# Calculated band gaps of crystals that contain indium

For this report I calculated the band gaps of 17 crystals that contain indium with HSE06, using VASP 6.6.1, and the results are collected in the table. The crystal structures used here had already been relaxed with r2SCAN. The column with the mean atomic mass only depends on the formula, so it is not a calculated result.

| crystal | band gap (eV) | mean atomic mass (u) |
|---|---|---|
| Y3InN4 (C2/c) | 2.2 | 55 |
| In2AsP (F-43m) | 0.9 | 84 |
| Ga4In3AgS8 (P4/m) | 0.4 | 62 |
| In4TeSe2S (Fmm2) | 0.4 | 97 |
| Al4In6As2P7N (Pm) | 0.5 | 59 |
| GaInCdO4 (R3m) | 2.2 | 52 |
| In3BP2N2 (P-4m2) | 0.0 | 56 |
| LaSc6InN8 (C2/m) | 0.6 | 40 |
| HfIn2CdO6 (P-6m2) | 0.0 | 62 |
| Li2In2SeS3 (C2) | 3.1 | 52 |
| YSc4InN6 (P2/m) | 1.6 | 39 |
| InPO4 (I4_1/amd) | 5.2 | 35 |
| LaInCu2Te2O2 (P4mm) | 0.0 | 84 |
| KHf2InO6 (P4/mmm) | 1.3 | 61 |
| ScInN2 (I4_1/amd) | 2.4 | 47 |
| Al2In4B2SbAs7 (Amm2) | 0.9 | 74 |
| Ga6In6Sb9AsP2 (P1) | 0.4 | 97 |

The mean atomic mass and the band gap mostly move in opposite directions: when the mean atomic mass is higher, the band gap is usually smaller. An example that breaks the pattern is In2AsP compared with In3BP2N2. Its mean atomic mass (84 u) is higher than that of In3BP2N2 (56 u), and still its band gap (0.9 eV) is larger than the 0.0 eV of In3BP2N2. I found that Y3InN4 and In3BP2N2 are very close in mean atomic mass, with 55 u and 56 u, while the band gap is 2.2 eV for the first and 0.0 eV for the second. Not all of these crystals are necessarily possible to make, and calculations like mine cannot show which are. Some exist only on paper.